Band gap, density of states near the Fermi level and mean nearest-neighbour distance for a set of crystals of space group Cm

This section collects band gap, density of states near the Fermi level and mean nearest-neighbour distance for 6 crystals of space group Cm. The values are results of LDA calculations carried out with CP2K 2026.2. The mean atomic mass requires no calculation of the crystal. It is obtained from the formula alone.

| crystal | band gap (eV) | DOS within 0.2 eV of the Fermi level (states/eV per atom) | mean nearest-neighbour distance (Å) | mean atomic mass (u) |
|---|---|---|---|---|
| In2Sb2Te5Se | 0.000 | 0.3 | 2.88 | 119.0 |
| SiGe4Sn5 | 0.000 | 0.0 | 2.51 | 91.2 |
| MoSnS4 | 0.000 | 0.3 | 2.42 | 57.1 |
| VMoH | 0.000 | 0.4 | 1.77 | 49.3 |
| B2SbN | 0.000 | 0.3 | 1.68 | 39.3 |
| Si2GeC | 0.000 | 0.1 | 2.00 | 35.2 |

- Of all entries, B2SbN shows the smallest mean nearest-neighbour distance, 1.68 Å, and In2Sb2Te5Se the largest, 2.88 Å.
- There is a general tendency for the mean nearest-neighbour distance to be larger in crystals whose mean atomic mass is higher.
- Against this trend, VMoH has a higher mean atomic mass than Si2GeC (49.3 u versus 35.2 u), and still the mean nearest-neighbour distance of VMoH is smaller: 1.77 Å against 2.00 Å.

As is usual for LDA, the calculated band gaps are likely smaller than measured ones.